The table lists mean nearest-neighbour distance, density of states near the Fermi level and formation energy for 13 crystals of space group I4mm, calculated with PBEsol in the unnamed plane-wave code.

```
crystal,mean nearest-neighbour distance (Å),DOS within 0.2 eV of the Fermi level (states/eV per atom),formation energy (eV/atom)
HfVCd,2.857,1.0,0.17
BaIn2AuGe,2.823,0.3,-0.55
VWGe,2.638,0.9,-0.08
TiAlRu,2.598,1.0,-0.59
SrRhGe3,2.594,0.3,-0.63
SrNiGe3,2.523,0.3,-0.53
Al3NiRu,2.509,0.3,-0.61
AlNiAg,2.505,0.4,-0.26
TaVSe5,2.332,0.7,-0.17
ZrHfAlN3,2.107,0.2,-1.56
NbMo2CN2,2.083,0.5,-0.45
SrCdOsO4,2.066,0.4,-1.46
SrTaZnO4,1.997,0.3,-2.33
```

Crystals with a higher density of states near the Fermi level tend to have a higher formation energy as well. TiAlRu and AlNiAg do not follow this tendency. TiAlRu has the higher density of states near the Fermi level (1.0 states/eV per atom against 0.4 states/eV per atom), but its formation energy is lower (−0.59 eV/atom against −0.26 eV/atom).

The mean formation energy is −0.03 eV/atom among the 3 crystals that contain vanadium and −0.90 eV/atom among the rest. Of all entries, HfVCd shows the highest formation energy (0.17 eV/atom) and SrTaZnO4 the lowest (−2.33 eV/atom).